We report distance to the site's neighbours and change in volume per atom of 9 point defects in crystals that contain silicon, all computed with PBEsol using Quantum ESPRESSO 7.5.

| crystal | crystal structure | defect | mean distance to neighbours (Å) | change in volume (%) |
|---|---|---|---|---|
| Si5GeN8 | Pm | 12.5% C | 1.84 | 2.68 |
| TiSiC2 | P3m1 | P-doped, cell of 48 atoms | 2.27 | 2.35 |
| Zn2SiO4 | I-42d | Ge-doped, cell of 28 atoms | 1.76 | 1.55 |
| MoSiC2 | P3m1 | Ga-doped, cell of 32 atoms | 2.02 | 1.15 |
| SiC | wurtzite | B-doped, cell of 48 atoms | 1.93 | 0.94 |
| Si5Ge | P2/m | Al-doped, cell of 24 atoms | 2.42 | 0.46 |
| ZnRu2Si | P4/mmm | 6.25% Fe | 2.66 | -0.25 |
| SiGe | R3m | 14.3% P | 2.34 | -1.76 |
| ZrTiSi2 | Pmc2_1 | 25% Nb | 2.68 | -1.96 |

Where the distance to the site's neighbours is larger, the change in volume per atom is usually smaller. Compared with B-doped SiC, P-doped TiSiC2 has a larger distance to the site's neighbours, 2.27 Å against 1.93 Å, but a larger change in volume per atom, 2.35 % against 0.94 %. Extremes of change in volume per atom: Si5GeN8 with 12.5% C at 2.68 % and ZrTiSi2 with 25% Nb at -1.96 %.